## Calculated distance to the site's neighbours, substitution energy, change in volume per atom and maximum gap near the Fermi level of point defects in crystals that contain phosphorus

Using VASP 6.6.1 with PBEsol, the distance to the site's neighbours, substitution energy, change in volume per atom and maximum gap near the Fermi level were computed for 9 point defects in crystals that contain phosphorus. The table below summarises the results.

| crystal | crystal structure | defect | mean distance to neighbours (Å) | substitution energy (eV) | change in volume (%) | max. gap near the Fermi level (eV) |
|---|---|---|---|---|---|---|
| K4HgP2 | R-3m | Rb-doped, cell of 28 atoms | 3.66 | 0.06 | 0.79 | 0.97 |
| LiMgP | half-Heusler | As-doped, cell of 48 atoms | 2.63 | 0.11 | 0.58 | 1.35 |
| Al2AsP | R3m | Ga-doped, cell of 28 atoms | 2.41 | 0.35 | -0.09 | 1.27 |
| MgCdSn2P4 | I-4 | In-doped, cell of 32 atoms | 2.56 | 0.56 | 1.02 | 0.74 |
| GaIn2P3 | I-4m2 | Cd-doped, −1% biaxial strain in the (001) plane, cell of 30 atoms | 2.53 | 1.26 | 0.56 | 0.86 |
| Al2Ga4As3P3 | Pm | Si-doped, cell of 24 atoms | 2.40 | 1.89 | 0.85 | 0.73 |
| AlGa2P3 | P6_3mc | Si-doped, cell of 36 atoms | 2.40 | 2.33 | 0.60 | 1.01 |
| Al4GaP5 | R3m | Si-doped, cell of 30 atoms | 2.41 | 2.40 | 0.79 | 0.96 |
| Al2Ga3InP6 | Pmm2 | Pb-doped, cell of 24 atoms | 2.65 | 2.46 | 3.30 | 0.59 |

The table showed a tendency for the change in volume per atom to be smaller in crystals where the maximum gap near the Fermi level was larger. One exception was Rb-doped K4HgP2, whose maximum gap near the Fermi level of 0.97 eV was larger than the 0.86 eV of Cd-doped GaIn2P3, while its change in volume per atom, 0.79 %, was larger than that of Cd-doped GaIn2P3, 0.56 %. Of the crystals in the table, As-doped LiMgP had the largest maximum gap near the Fermi level, at 1.35 eV, and Pb-doped Al2Ga3InP6 the smallest, at 0.59 eV. A mean maximum gap near the Fermi level of 0.83 eV was found for the 5 crystals that contain gallium, against 1.08 eV for the rest.

The defects carried no charge, and their energies were taken relative to the pure elements with which atoms were exchanged.